For 18 point defects in crystals that contain oxygen, we calculated the maximum gap near the Fermi level and maximum atomic spin moment with PW91, using SIESTA. The results are collected in the table. The structures used here come from an earlier relaxation with PBEsol, not with the method of the present calculations.

```
crystal,crystal structure,defect,max. gap near the Fermi level (eV),max. spin moment of an atom (μB)
SiGe3N4O2,P1,"N vacancy (site 1 of 4), cell of 29 atoms",1.466,0.347
Sc2Zn2GaInO8,Cm,"Sc vacancy (site 1 of 2), cell of 27 atoms",1.513,0.631
AlGa3O6,Cm,"Ga vacancy (site 3 of 3), cell of 29 atoms",2.458,0.736
Sc3BiO6,R3,"Sc vacancy (site 2 of 3), cell of 39 atoms",2.632,0.167
NiO,R-3m,"F interstitial, cell of 29 atoms",0.212,1.357
CO2,P3_121,"B-doped, cell of 27 atoms",6.280,0.114
ZrHfSi2O8,I-4,"N-doped, cell of 24 atoms",2.633,0.640
TiO2,Pbcn,"Ti vacancy, cell of 23 atoms",2.101,0.641
Ba2CaWO6,I4/m,"K-doped, cell of 30 atoms",2.918,0.096
TiSi3O8,Immm,"As-doped, cell of 36 atoms",0.613,0.634
Al2O3,C2/m,8.33% F,2.942,0.301
HfO2,P2_1/c,"Cu-doped, cell of 24 atoms",3.618,0.376
NaCuO,I4/mmm,"Ni-doped, cell of 36 atoms",0.659,0.761
CsInO2,P6_3/mmc,"In vacancy, cell of 31 atoms",2.112,0.493
KCuO,I4/mmm,"Cu interstitial, cell of 37 atoms",0.521,0.403
BaMnO3,P6_3mc,"Mn vacancy, cell of 29 atoms",0.541,2.618
Zn2AsHO5,P-1,"Si-doped, cell of 36 atoms",2.765,0.174
MgGaInO4,R3m,6.25% N,1.315,0.552
```

The maximum atomic spin moment ranges from 0.096 μB for K-doped Ba2CaWO6 to 2.618 μB for the Mn vacancy in BaMnO3. Crystals with a larger maximum gap near the Fermi level tend to have a smaller maximum atomic spin moment. One exception is the Ga vacancy in AlGa3O6, whose maximum gap near the Fermi level of 2.458 eV is larger than the 0.521 eV of the Cu interstitial in KCuO, whilst its maximum atomic spin moment, 0.736 μB, is larger than 0.403 μB.